**Table of minimum direct gap and electron affinity for films with (010) faces**

Each row of the table corresponds to one of 8 films with (010) faces and gives its minimum direct gap and electron affinity. The values were calculated with PBE using Quantum ESPRESSO 7.5.

```
crystal          crystal structure                    film  minimum direct gap (eV)  electron affinity (eV)
CaCl2(010)                    Pnnm                  16.2 Å                      5.3                    2.61
TaAlO4(010)                   Pbcn                   5.7 Å                      4.5                    3.03
YNbO4(010)                    C2/c                   5.5 Å                      4.0                    3.09
GaCuAsCl(010)                   Cc                   3.9 Å                      2.2                    3.46
BiSb3Te4S2(010)                 Cm                   4.2 Å                      1.6                    3.62
InAlN2(010)                 Pmc2_1                   5.8 Å                      1.4                    4.01
Sc2Se3(010)                   Pnma                   3.8 Å                      2.2                    4.12
Zr2SO3(010)                      –  10 Å, S at the surface                      2.3                    4.69
```

As a rule, though not without exceptions, the crystals whose minimum direct gap is larger are those whose electron affinity is smaller. Set against BiSb3Te4S2(010), Zr2SO3(010) breaks the pattern: with 2.3 eV its minimum direct gap is larger than the 1.6 eV of BiSb3Te4S2(010), but with 4.69 eV its electron affinity is larger than the 3.62 eV of BiSb3Te4S2(010). Among the crystals listed, the largest electron affinity belongs to Zr2SO3(010) (4.69 eV) and the smallest electron affinity to CaCl2(010) (2.61 eV).